### Computed outward shift of the neighbours, defect formation energy and maximum shift of a host atom for point defects in crystals that contain manganese

All values in the table were calculated with PBEsol in GPAW and give the outward shift of the neighbours, defect formation energy and maximum shift of a host atom of 10 point defects in crystals that contain manganese.

| crystal | crystal structure | defect | mean outward shift of neighbours (Å) | defect formation energy (eV) | max. shift of a host atom (Å) |
|---|---|---|---|---|---|
| MnP2O6 | P-31m | O vacancy, cell of 26 atoms | -0.075 | 5.086 | 0.17 |
| Na2MnCl4 | Pbam | Na vacancy, cell of 27 atoms | 0.073 | 2.990 | 0.34 |
| Mn2SeS | R-3m | Se vacancy, cell of 27 atoms | 0.400 | 2.679 | 0.42 |
| Mn2TeSe | R-3m | Te vacancy, cell of 27 atoms | 0.449 | 2.281 | 0.49 |
| NaMnAs | P4/nmm | Na vacancy, cell of 23 atoms | -0.035 | 1.103 | 0.11 |
| CaMnCoP2 | I-4m2 | Mn vacancy, cell of 24 atoms | -0.072 | 1.093 | 0.10 |
| MnBi2Te4 | – | Te-on-Bi antisite, sheet, cell of 28 atoms | 0.148 | 1.055 | 1.09 |
| Na14Mn2O9 | P-3 | Na vacancy (site 1 of 3), cell of 24 atoms | 0.199 | 0.188 | 0.25 |
| MnS | R-3m | Mn vacancy, cell of 27 atoms | 0.111 | -0.534 | 0.15 |
| MnFe3F8 | Cmmm | Mn-on-Fe antisite (site 1 of 2), cell of 24 atoms | 0.038 | -1.084 | 0.05 |

A larger maximum shift of a host atom mostly goes with a larger outward shift of the neighbours. The O vacancy in MnP2O6 runs against this tendency: its maximum shift of a host atom is larger than that of the Mn-on-Fe antisite in MnFe3F8 (0.17 Å vs. 0.05 Å), but its outward shift of the neighbours is smaller (-0.075 Å vs. 0.038 Å). Likewise, the Te-on-Bi antisite in MnBi2Te4 has a larger maximum shift of a host atom than the Se vacancy in Mn2SeS (1.09 Å vs. 0.42 Å) but a smaller outward shift of the neighbours (0.148 Å vs. 0.400 Å). The Te vacancy in Mn2TeSe has the largest outward shift of the neighbours in the table (0.449 Å), and the O vacancy in MnP2O6 has the smallest outward shift of the neighbours (-0.075 Å).

The defects considered are neutral, and the pure elements serve as the reservoirs for exchanged atoms.